The table below lists the mean nearest-neighbour distance, density and formation energy of 15 crystals that contain aluminium, calculated with PBEsol in the unnamed plane-wave code. The mean atomic mass in the table is not a result of the calculations but follows directly from the formula.

| crystal | mean nearest-neighbour distance (Å) | mean atomic mass (u) | density (g/cm³) | formation energy (eV/atom) |
|---|---|---|---|---|
| AlPt2 (P6_3/mmc) | 2.567 | 139 | 15.8 | -0.8070 |
| Hf3Ta3Al2C4 (P3m1) | 2.323 | 98 | 11.7 | -0.7444 |
| AlGaAu (R-3m) | 2.603 | 98 | 8.9 | -0.3414 |
| Nb2Al5Cu2Rh5 (P4mm) | 2.575 | 69 | 8.4 | -0.6973 |
| Zn3AlAg3Sn (Pm) | 2.692 | 83 | 8.0 | 0.0318 |
| ZrHfTiAlN (Pmma) | 2.303 | 72 | 7.6 | -1.0418 |
| AlMo (R-3m) | 2.761 | 61 | 6.7 | 0.0016 |
| Al4CuAu (Cmme) | 2.575 | 61 | 6.4 | -0.1857 |
| YAl3In2N6 (P3m1) | 2.169 | 40 | 6.2 | -0.7484 |
| Al2InB3Sb6 (Cm) | 2.392 | 78 | 5.4 | 0.3679 |
| Al2In3Sb5 (Imm2) | 2.712 | 101 | 5.2 | -0.0886 |
| YSc2AlN4 (I4/mmm) | 2.140 | 33 | 4.8 | -1.6565 |
| ScAl3Ga4O12 (P1) | 1.836 | 30 | 4.8 | -2.5440 |
| Al4GaSb5 (Imm2) | 2.659 | 79 | 4.5 | -0.1164 |
| Al3In3S7 (Pm) | 2.421 | 50 | 4.0 | -0.7344 |

On the whole, mean nearest-neighbour distance increases along with formation energy: where the formation energy is higher, the mean nearest-neighbour distance is usually larger too. Exceptions exist, such as Al2InB3Sb6 compared with AlGaAu. The formation energy of Al2InB3Sb6 (0.3679 eV/atom) is higher than that of AlGaAu (-0.3414 eV/atom), but its mean nearest-neighbour distance (2.392 Å) is smaller than 2.603 Å.